For 8 sheets that contain oxygen, the effective electron mass, band gap, energy above the bulk and electron affinity were calculated with r2SCAN+D3(BJ), using GPAW 26.7.0, and are summarised in the table.

\begin{tabular}{lrrrrr}
\hline
crystal & form & electron mass (mₑ) & band gap (eV) & energy above the bulk (J/m²) & electron affinity (eV) \\
\hline
BiClO & single layer & 0.29 & 3.2 & 0.414 & 4.5 \\
PtO2 & 3 layers & 0.96 & 1.8 & 0.527 & 5.4 \\
Ge3Sb2O9 & single layer & 5.23 & 4.7 & 0.633 & 1.9 \\
SbPO4 & single layer & 2.21 & 5.0 & 0.489 & 1.9 \\
ZrMo2O8 & single layer & 0.67 & 3.7 & 0.474 & 5.5 \\
ScHO2 & 2 layers & 0.96 & 5.0 & 0.889 & 0.7 \\
CdH2O2 & 3 layers & 0.33 & 2.5 & 0.606 & 2.0 \\
Ge2CO2 & 3 layers & 0.31 & 2.1 & 0.469 & 5.7 \\
\hline
\end{tabular}

A general tendency is seen: as the effective electron mass becomes larger, the energy above the bulk mostly becomes higher too. The tendency does not hold for SbPO4 compared with CdH2O2. With effective electron mass values of 2.21 mₑ and 0.33 mₑ, their energies above the bulk are 0.489 J/m² and 0.606 J/m², so the energy above the bulk of SbPO4 is lower. Values of the effective electron mass range from 0.29 mₑ for BiClO to 5.23 mₑ for Ge3Sb2O9.